Notes on crystals of space group I-4m2: density of states near the Fermi level, minimum optical phonon frequency and volume per atom

We consider 10 crystals of space group I-4m2. Their density of states near the Fermi level, minimum optical phonon frequency and volume per atom were computed in the unnamed plane-wave code at the PBEsol level and are listed below.

| crystal | DOS within 0.2 eV of the Fermi level (states/eV per atom) | min. optical phonon at Γ (cm⁻¹) | volume per atom (Å³) |
|---|---|---|---|
| Hf2NbMoN4 | 0.53 | -163 | 10.8 |
| HfSi2Ge3 | 0.38 | -32 | 23.4 |
| CaCoNiGe2 | 0.64 | 125 | 15.9 |
| Ge4Sn | 0.06 | 44 | 25.1 |
| CaCoNiSi2 | 0.73 | 195 | 14.6 |
| CaCoNiSn2 | 0.67 | 57 | 19.7 |
| Zr2TiMoN4 | 0.54 | -76 | 10.7 |
| TiAlN | 0.67 | 145 | 11.7 |
| TiAl2Ir | 0.46 | 136 | 14.5 |
| AlCuRu2 | 0.96 | 158 | 13.0 |

The density of states near the Fermi level reaches its maximum for AlCuRu2 and its minimum for Ge4Sn. The two values are 0.96 states/eV per atom and 0.06 states/eV per atom. Crystals with a higher density of states near the Fermi level tend to have a higher minimum optical phonon frequency as well. The rule is not strict. Hf2NbMoN4 is an exception. Its density of states near the Fermi level is higher than that of Ge4Sn (0.53 states/eV per atom against 0.06 states/eV per atom). Yet its minimum optical phonon frequency, -163 cm⁻¹, is lower than that of Ge4Sn, 44 cm⁻¹. We may divide the table into two groups. The 3 crystals that contain germanium have a mean density of states near the Fermi level of 0.36 states/eV per atom. The others have one of 0.65 states/eV per atom.

Some frequencies in the table are listed as negative. These are imaginary frequencies by convention. They show that the structure is not stable in this form. These calculations cannot tell us whether every crystal listed can be made. Some are known only on paper.